# Calculated values of lattice parameter a and elastic constant C11 for crystals of space group P-42m

We calculated the lattice parameter a and elastic constant C11 of 20 crystals of space group P-42m with PET-MAD-S 1.6 in UPET. The table reports the results.

| crystal | a (Å) | C11 (GPa) |
|---|---|---|
| Cu2AuAsTe4 | 6.088 | 65.6 |
| Li6WSnS8 | 6.065 | 26.9 |
| Li6WGeS8 | 6.033 | 25.3 |
| Li6WSiS8 | 6.018 | 27.3 |
| TaNbCu6Te8 | 5.960 | 62.8 |
| Tl5CuSe8 | 5.953 | 40.5 |
| Al4Sb2AsP | 5.859 | 89.9 |
| Ga4Sb2AsP | 5.835 | 91.2 |
| In4As2PN | 5.755 | 97.1 |
| Cu2AuAsSe4 | 5.713 | 81.9 |
| MgZn2CdSe2S2 | 5.689 | 78.4 |
| MgZn2CdS4 | 5.551 | 84.8 |
| Si14GeSn | 5.526 | 131.1 |
| Si14GeC | 5.313 | 157.8 |
| YAlGa2N4 | 4.690 | 230.8 |
| YGa6InN8 | 4.657 | 231.0 |
| YAl2GaN4 | 4.603 | 230.4 |
| ScAlGa2N4 | 4.579 | 248.9 |
| ScAl2GaN4 | 4.515 | 248.9 |
| ScAl5Ga2N8 | 4.458 | 272.5 |

The elastic constant C11 and the lattice parameter a broadly run in opposite directions. Compare Cu2AuAsTe4 with Li6WSiS8. The elastic constant C11 is 65.6 GPa for Cu2AuAsTe4 and 27.3 GPa for Li6WSiS8. The lattice parameter a, however, is 6.088 Å for Cu2AuAsTe4 and 6.018 Å for Li6WSiS8, so it is larger for Cu2AuAsTe4. The comparison of Al4Sb2AsP and MgZn2CdSe2S2 likewise runs against the tendency. Al4Sb2AsP has an elastic constant C11 of 89.9 GPa, which is higher than the 78.4 GPa of MgZn2CdSe2S2. Its lattice parameter a of 5.859 Å is nevertheless larger than the 5.689 Å of MgZn2CdSe2S2.